Crystals that contain sodium and their calculated minimum direct gaps

Calculations with PBEsol in CP2K 2026.2 give the minimum direct gaps for the 14 crystals that contain sodium in the table below. Note the difference in origin: the mean atomic mass follows from the formula, while the other values were calculated.

```
crystal              mean atomic mass (u)  minimum direct gap (eV)
NaZnAs (P4/nmm)                     54.43                     0.33
NaScTi2O6 (Fm-3m)                   25.97                     1.14
NaLaTi2O6 (Fm-3m)                   35.36                     1.71
Rb2NaRhF6 (Fm-3m)                   41.08                     1.85
Na2TaNbO6 (Pm)                      41.58                     2.34
NaTaO3 (Cmcm)                       50.39                     2.41
Na6WSnO8 (P2)                       35.53                     2.54
NaNbO3 (R3m)                        32.78                     3.22
KNaHf4Bi2O12 (Pmm2)                 69.30                     3.51
NaLuO2 (R-3m)                       57.49                     3.58
NaZnF3 (Pnma)                       29.07                     3.60
Na5BrCl4 (R-3m)                     33.67                     4.02
NaCNO (R3m)                         16.25                     4.52
Cs2NaLuCl6 (Fm-3m)                  67.65                     5.35
```

For these crystals, the minimum direct gap does not rise or fall in any regular way with the mean atomic mass. Of all the crystals in the table, Cs2NaLuCl6 has the largest minimum direct gap, 5.35 eV, and NaZnAs the smallest, 0.33 eV.